## Maximum atomic spin moment and maximum gap near the Fermi level of point defects in crystals that contain magnesium

This table lists 9 point defects in crystals that contain magnesium. For each one it gives the maximum atomic spin moment and maximum gap near the Fermi level. All values were calculated with TPSS in VASP 6.6.1. Structures first, then these numbers. The structures were relaxed with r2SCAN.

```
crystal       crystal structure                              defect  max. spin moment of an atom (μB)  max. gap near the Fermi level (eV)
Mg4ZnHgSe2S4                 Cm          Bi-doped, cell of 24 atoms                             0.344                                0.53
MgSiAs2                   I-42d          Ge-doped, cell of 32 atoms                             0.276                                0.63
Na2MgSe2                   Ibam          As-doped, cell of 30 atoms                             0.322                                1.44
MgV2O6                     C2/m  Mg-on-V antisite, cell of 27 atoms                             0.397                                1.47
Mg2SeS                     P3m1          As-doped, cell of 32 atoms                             0.311                                2.03
MgSiN2                   Pna2_1          Mn-doped, cell of 32 atoms                             4.223                                2.31
MgSe                   wurtzite        Mg vacancy, cell of 35 atoms                             0.247                                2.63
RbMgBO3                P6_3/mmc          Zn-doped, cell of 36 atoms                             0.138                                3.86
CsMgCl3                P6_3/mmc           S-doped, cell of 30 atoms                             0.501                                4.13
```

Which crystal has the largest maximum atomic spin moment? That's Mn-doped MgSiN2, at 4.223 μB. The smallest belongs to Zn-doped RbMgBO3, at 0.138 μB. Compare the maximum atomic spin moment with the maximum gap near the Fermi level. There's no clear pattern in this table.